Using VASP at the DD-RSH-CAM level, I obtained the maximum atomic spin moment and gap between filled and empty levels of 19 point defects in crystals that contain oxygen, as listed below. Before these calculations, I relaxed the crystal structures with r2SCAN.

```
crystal,crystal structure,defect,max. spin moment of an atom (μB),gap between filled and empty levels (eV)
Al2O3,R-3c,"Pt-doped, cell of 40 atoms",0.59,4.0
MgSiO3,C2/c,25% Sb,0.32,3.5
In2CdO4,spinel,25% Mg,0.16,0.0
Si2N2O,Cmc2_1,"V-doped, cell of 40 atoms",1.02,5.9
MgO2,Pa-3,"Te-doped, cell of 48 atoms",0.37,2.3
LaGaO3,R-3c,"Hg-doped, cell of 30 atoms",0.14,0.0
V2O5,Pmmn,"Zr-doped, cell of 28 atoms",0.78,4.3
Ta2O5,C2/c,"H interstitial, cell of 29 atoms",0.54,1.1
ZnO,wurtzite,"Pt-doped, cell of 36 atoms",1.40,2.8
InGaZnO4,R3m,"Ca-doped, cell of 28 atoms",0.12,0.0
SrTiO3,cubic perovskite,"In-doped, cell of 40 atoms",0.57,1.6
BaAl2O4,P6_322,"P-doped, cell of 42 atoms",0.36,2.8
HfO2,P2_1/c,"Mo-doped, cell of 24 atoms",1.76,4.7
In2Si2O7,Fd-3m,"Cd-doped, cell of 44 atoms",0.16,0.0
TiO2,Pnma,"P-doped, cell of 24 atoms",0.39,1.6
LiTaO3,R3c,"Al-doped, cell of 40 atoms",0.58,2.4
BiFeO3,R3c,"Cr-doped, cell of 30 atoms",4.36,4.0
NbInO4,P2/c,"Zn-doped, cell of 24 atoms",0.40,0.0
MgO,rock salt,"Cr-doped, cell of 54 atoms",3.73,5.8
```

Crystals with a larger maximum atomic spin moment mostly have a larger gap between filled and empty levels as well. Not every pair follows this. For In-doped SrTiO3 the maximum atomic spin moment is 0.57 μB and for MgSiO3 with 25% Sb it is 0.32 μB, so In-doped SrTiO3 has the larger maximum atomic spin moment, yet the gap between filled and empty levels of In-doped SrTiO3, 1.6 eV, is smaller than that of MgSiO3 with 25% Sb, 3.5 eV. Likewise, the H interstitial in Ta2O5 has a larger maximum atomic spin moment than P-doped BaAl2O4 (0.54 μB against 0.36 μB), but I find its gap between filled and empty levels to be smaller: 1.1 eV against 2.8 eV.